# Crystals of space group P4_2/mnm: volume per atom and density

This table contains calculated volume per atom and density for 6 crystals of space group P4_2/mnm. Method: PET-OMat-S+D3(BJ). Program: UPET. The mean atomic mass is not a calculated result. It follows from the chemical formula.

```
crystal	volume per atom (Å³)	density (g/cm³)	mean atomic mass (u)
ZrO2	12.9	5.29	41.1
HfO2	12.5	9.30	70.2
Li2MoF6	11.3	3.65	24.9
Li2TiF6	10.7	3.03	19.5
TiO2	10.5	4.21	26.6
Be3B2O6	7.0	3.14	13.2
```

Where the density is higher, the mean atomic mass is mostly higher as well. An exception is Be3B2O6: its density is higher than that of Li2TiF6 (3.14 g/cm³ against 3.03 g/cm³), but its mean atomic mass is lower (13.2 u against 19.5 u). The lower density of Li2TiF6, despite its heavier atoms, follows from the space they occupy. The volume per atom is 10.7 Å³, compared with 7.0 Å³ for Be3B2O6. Of all entries, HfO2 has the highest density, 9.30 g/cm³, and Li2TiF6 the lowest density, 3.03 g/cm³. The series TiO2 4.21 g/cm³, ZrO2 5.29 g/cm³, HfO2 9.30 g/cm³ shows the density rising at each step as the varied element moves down its group.